The table below lists the maximum shift of a host atom and outward shift of the neighbours of 12 point defects in crystals that contain germanium. All values were calculated with Tersoff in LAMMPS.

| crystal | crystal structure | defect | max. shift of a host atom (Å) | mean outward shift of neighbours (Å) |
|---|---|---|---|---|
| Si6Ge | R3m | Si-on-Ge antisite (site 2 of 2), cell of 42 atoms | 0.04 | -0.03 |
| Si2Ge | C2/m | Si-on-Ge antisite, cell of 36 atoms | 0.04 | -0.03 |
| SiGe7 | C2/m | Si-on-Ge antisite (site 5 of 5), cell of 32 atoms | 0.03 | -0.03 |
| Si3Ge5 | P3m1 | Ge-on-Si antisite (site 1 of 3), cell of 32 atoms | 0.03 | 0.03 |
| Si5Ge3 | Pmm2 | Ge-on-Si antisite (next to 2 Ge and 2 Si), +1.5% biaxial strain in the (001) plane, cell of 32 atoms | 0.04 | 0.03 |
| SiGe | P6_3mc | Ge vacancy (site 2 of 2), cell of 31 atoms | 0.23 | 0.10 |
| Ge | diamond | Ge vacancy, cell of 31 atoms | 0.12 | 0.12 |
| Si3Ge | P3m1 | Si vacancy (next to 3 Ge and 1 Si), −1.5% biaxial strain in the (0001) plane, cell of 35 atoms | 0.24 | 0.12 |
| SiGe2 | I4_1/amd | Ge vacancy, cell of 29 atoms | 0.18 | 0.15 |
| SiGe5 | Imm2 | Ge vacancy (next to 2 Ge and 2 Si), cell of 29 atoms | 0.20 | 0.15 |
| SiGe3 | C2/m | Ge vacancy (next to 2 Ge and 2 Si), cell of 31 atoms | 0.21 | 0.16 |
| Si5Ge | P3m1 | Si vacancy (site 4 of 10), cell of 47 atoms | 0.76 | 0.64 |

There is a general tendency for the outward shift of the neighbours to be larger where the maximum shift of a host atom is larger. Not every crystal fits this picture. For the Ge vacancy in SiGe the maximum shift of a host atom is 0.23 Å, which is larger than the 0.18 Å of the Ge vacancy in SiGe2, but for the Ge vacancy in SiGe2 the outward shift of the neighbours is 0.15 Å, and that of the Ge vacancy in SiGe, 0.10 Å, is smaller. The Si-on-Ge antisite in Si6Ge and the Ge-on-Si antisite in Si3Ge5 likewise do not follow the pattern. Of the two, the Si-on-Ge antisite in Si6Ge has the larger maximum shift of a host atom (0.04 Å, compared with 0.03 Å for the Ge-on-Si antisite in Si3Ge5). Its outward shift of the neighbours, however, is smaller, with -0.03 Å for the Si-on-Ge antisite in Si6Ge and 0.03 Å for the Ge-on-Si antisite in Si3Ge5.